### Computed density, mean nearest-neighbour distance and refractive index of crystals that contain silicon

This data set holds 9 crystals that contain silicon with their density, mean nearest-neighbour distance and refractive index, all calculated with PBEsol using Quantum ESPRESSO.

| crystal | structure | density (g/cm³) | mean nearest-neighbour distance (Å) | long-wavelength refractive index |
|---|---|---|---|---|
| TiSiO4 | Pmc2_1 | 2.076 | 1.68 | 1.7 |
| Si2N2O | Cmc2_1 | 2.775 | 1.67 | 1.8 |
| SiC | P6_3mc | 3.221 | 1.89 | 2.7 |
| HfSiO4 | F-43m | 3.240 | 1.68 | 1.5 |
| HfSiO4 | P-6m2 | 3.244 | 1.70 | 1.5 |
| SiGeO4 | I4_1md | 5.275 | 1.79 | 2.0 |
| HfSi3C4 | Amm2 | 5.516 | 1.92 | 3.1 |
| Ge2SiN4 | R3m | 5.793 | 1.87 | 2.5 |
| Si4GePbN8 | F-43m | 6.249 | 1.90 | 2.6 |

- In most pairs of crystals, the one with the higher refractive index also had the larger mean nearest-neighbour distance.
- Not every pair followed it. Si2N2O had a higher refractive index than HfSiO4 (P-6m2) (1.8 against 1.5), but a mean nearest-neighbour distance of 1.67 Å, which was smaller than the 1.70 Å of HfSiO4 (P-6m2).
- Of the crystals in the table, 5 contain oxygen. Their mean refractive index was 1.7, against 2.7 for the others.